The table below covers 14 crystals of four elements. For each one it gives the formation energy, mean nearest-neighbour distance and effective electron mass as I computed them with LDA in SIESTA.

```
crystal      structure  formation energy (eV/atom)  mean nearest-neighbour distance (Å)  electron mass (mₑ)
ZnCdC2N4          R-3m                       −0.14                               1.4959                0.70
LiSiGeN3            Cm                       −1.20                               1.7906                0.45
Mg2AlGa3O8        R-3m                       −2.82                               1.9428                0.31
HfAl2PbO6       P4/mmm                       −3.00                               1.9630                0.49
Sc3Al2InN6        P3m1                       −1.68                               1.9916                0.36
YSc2GaN4          C2/m                       −1.90                               2.2018                0.30
ZnInPTe            R3m                       −0.24                               2.4476                0.06
WMoSe2S2         P-6m2                       −0.90                               2.4591                0.62
BiSb3Br4O4        I4mm                       −1.43                               2.5297                0.44
Mg4TeSe2S           Cm                       −1.20                               2.5309                0.19
Ti4PdPt3Ge4      P-43m                       −0.82                               2.5385                0.52
Ge3SnSe3S           Pm                       −0.34                               2.5611                0.18
Mg2Cd2TeSe3       P3m1                       −0.80                               2.6092                0.11
Cs5RbAu2Ge8         Pm                       −0.36                               2.8996                1.07
```

Of all the entries, Cs5RbAu2Ge8 comes out with the largest effective electron mass (1.07 mₑ), while the smallest effective electron mass belongs to ZnInPTe (0.06 mₑ). I can't see any clear relation between the mean nearest-neighbour distance and the effective electron mass in this table.